The data set covers 6 crystals with the zinc-blende structure. For each crystal it gives density, minimum direct gap and lattice parameter a, calculated with LDA+SOC using VASP.

```
crystal  density (g/cm³)  minimum direct gap (eV)   a (Å)
CdSe               5.805                     0.30  6.0275
InP                4.884                     0.56  5.8311
ZnTe               5.903                     1.00  6.0106
GaP                4.257                     1.86  5.3961
AlP                2.387                     3.18  5.4431
BP                 3.049                     3.38  4.4986
```

The lattice parameter a ranges from 4.4986 Å for BP to 6.0275 Å for CdSe. A larger lattice parameter a tends to go with a smaller minimum direct gap. Compare ZnTe with InP. The lattice parameter a of ZnTe, 6.0106 Å, is larger than the 5.8311 Å of InP. The minimum direct gap of ZnTe, 1.00 eV, is larger than the 0.56 eV of InP. This goes against the tendency. GaP and AlP are close in lattice parameter a (5.3961 Å and 5.4431 Å). They are far apart in minimum direct gap (1.86 eV and 3.18 eV).